# Calculated values of work function and density of states near the Fermi level across films with (11-20) faces

For 7 films with (11-20) faces, the work function and density of states near the Fermi level were calculated with vdW-DF using SIESTA 5.4.2, and the results are collected in the table below. The geometries used here were obtained from an earlier relaxation with PBE.

| crystal | crystal structure | film | work function (eV) | DOS within 0.2 eV of the Fermi level (states/eV per atom) |
|---|---|---|---|---|
| ZrHfCN(11-20) | R3m | 8.2 Å | 2.912 | 0.3 |
| Al2CuAg(11-20) | R3m | 5.8 Å | 4.108 | 0.4 |
| Ti2CN(11-20) | R-3m | 4.5 Å | 3.590 | 0.4 |
| MoSiC2(11-20) | P3m1 | 7.8 Å | 4.592 | 0.5 |
| NbN(11-20) | WC type | 8.9 Å | 3.745 | 0.6 |
| ZrAl(11-20) | WC type | 6.1 Å | 2.812 | 0.7 |
| Co2NiSiGe(11-20) | P-6m2 | 7.6 Å | 4.589 | 1.1 |

- Sorting by density of states near the Fermi level does not bring the work function into any recognisable order.
- For the 3 entries that contain nitrogen, the mean work function comes to 3.416 eV. For all other entries it is 4.025 eV.
- In terms of work function, the extremes are MoSiC2(11-20) (4.592 eV) and ZrAl(11-20) (2.812 eV).